For 7 crystals of space group P-6 that contain germanium, the following table gives the elastic constant C33 and elastic constant C11 as calculated with PET-OMat-S in UPET 0.3.1. These results do not show whether each crystal can be made. Some of them exist only on paper so far.

\begin{tabular}{lrr}
\hline
crystal & C33 (GPa) & C11 (GPa) \\
\hline
CaZnGeSe3 & 96.91 & 64.60 \\
Si3Ge3P8 & 96.52 & 85.90 \\
CaCuGeSe3 & 97.52 & 89.46 \\
Ge3Sn3N8 & 267.96 & 151.37 \\
Ni3Pt3Si2Ge & 224.45 & 257.52 \\
Ni3Ir3Si2Ge & 319.83 & 284.91 \\
Ru3Mo3SiGe2 & 316.57 & 336.95 \\
\hline
\end{tabular}

Of all the crystals in the table, Ru3Mo3SiGe2 has the highest elastic constant C11 at 336.95 GPa, while CaZnGeSe3 has the lowest elastic constant C11 at 64.60 GPa. The elastic constant C33 and the elastic constant C11 mostly go up together in this table: a higher elastic constant C33 usually comes with a higher elastic constant C11. Not every crystal fits, though. CaZnGeSe3 has a higher elastic constant C33 than Si3Ge3P8 (96.91 GPa against 96.52 GPa), yet a lower elastic constant C11 (64.60 GPa against 85.90 GPa).